## The mean nearest-neighbour distance and minimum direct gap of crystals of space group Cm

Here we turn to 15 crystals of space group Cm. Their mean nearest-neighbour distance and minimum direct gap, as calculated with rev-vdW-DF2 in VASP, are listed in the table that follows.

<table>
<tr><th>crystal</th><th>mean nearest-neighbour distance (Å)</th><th>minimum direct gap (eV)</th></tr>
<tr><td>MgSn3O4</td><td>2.096</td><td>1.418</td></tr>
<tr><td>Tl6SbPO6</td><td>2.105</td><td>0.982</td></tr>
<tr><td>W3Se2S4</td><td>2.444</td><td>1.704</td></tr>
<tr><td>W4TeSe4S3</td><td>2.487</td><td>1.190</td></tr>
<tr><td>PtSn2Se5S</td><td>2.586</td><td>0.835</td></tr>
<tr><td>ZrSn2Se3S3</td><td>2.616</td><td>0.533</td></tr>
<tr><td>Tl3AsSeS2</td><td>2.626</td><td>0.892</td></tr>
<tr><td>W2Mo2Te7S</td><td>2.654</td><td>0.785</td></tr>
<tr><td>W4Te7S</td><td>2.656</td><td>0.810</td></tr>
<tr><td>Sn4Se5S3</td><td>2.667</td><td>0.660</td></tr>
<tr><td>Mo4Te7Se</td><td>2.684</td><td>0.884</td></tr>
<tr><td>Sb2Te2S</td><td>2.758</td><td>0.354</td></tr>
<tr><td>Sc4Te5Se</td><td>2.799</td><td>0.391</td></tr>
<tr><td>Sb4Te3S3</td><td>2.824</td><td>0.567</td></tr>
<tr><td>BiSbTe2S</td><td>2.913</td><td>0.530</td></tr>
</table>

We can see a general tendency here: where the minimum direct gap is larger, the mean nearest-neighbour distance is mostly smaller. Looking closely, Mo4Te7Se and ZrSn2Se3S3 do not fit the pattern. The minimum direct gap is 0.884 eV for Mo4Te7Se and 0.533 eV for ZrSn2Se3S3, while the mean nearest-neighbour distance is 2.684 Å for Mo4Te7Se and 2.616 Å for ZrSn2Se3S3, so the mean nearest-neighbour distance of Mo4Te7Se is larger. Among the crystals, 4 contain tungsten. Their minimum direct gap averages 1.122 eV, and that of the others averages 0.731 eV. The minimum direct gap is largest for W3Se2S4, where it reaches 1.704 eV, and smallest for Sb2Te2S, where it comes to 0.354 eV.